# Worked example: Poisson's ratio, Debye temperature and density of crystals that contain nitrogen

The Poisson's ratio, Debye temperature and density of 11 crystals that contain nitrogen appear in the table that follows. They come from calculations with PBE, carried out in the unnamed code.

```
crystal          Poisson's ratio  elastic Debye temperature (K)  density (g/cm³)
Hf4C3N (Pm-3m)             0.189                          547.9            12.82
YSc4N5 (I4/mmm)            0.193                          792.6             4.61
YSc4N5 (R-3m)              0.197                          793.4             4.64
Ga3AlN4 (C2/m)             0.223                          753.0             6.45
ScAlN2 (R-3m)              0.225                          912.7             4.16
YAl5N6 (C2/m)              0.226                          885.2             4.45
AlIn6N7 (C2/m)             0.253                          504.8             7.76
TiNbN2 (Fd-3m)             0.275                          726.4             6.87
Sc3Ga2N5 (Immm)            0.288                          648.2             5.29
AlIn5N6 (P31m)             0.299                          420.8             6.32
Hf3Pb3N8 (Imm2)            0.307                          345.7            10.21
```

As a general tendency, where the Debye temperature is higher, the density is lower. Compare Hf4C3N with AlIn5N6: Hf4C3N has the higher Debye temperature, 547.9 K as against 420.8 K, and yet its density (12.82 g/cm³) is higher than that of AlIn5N6 (6.32 g/cm³). Of all the crystals listed, Hf4C3N has the highest density (12.82 g/cm³) and ScAlN2 the lowest (4.16 g/cm³).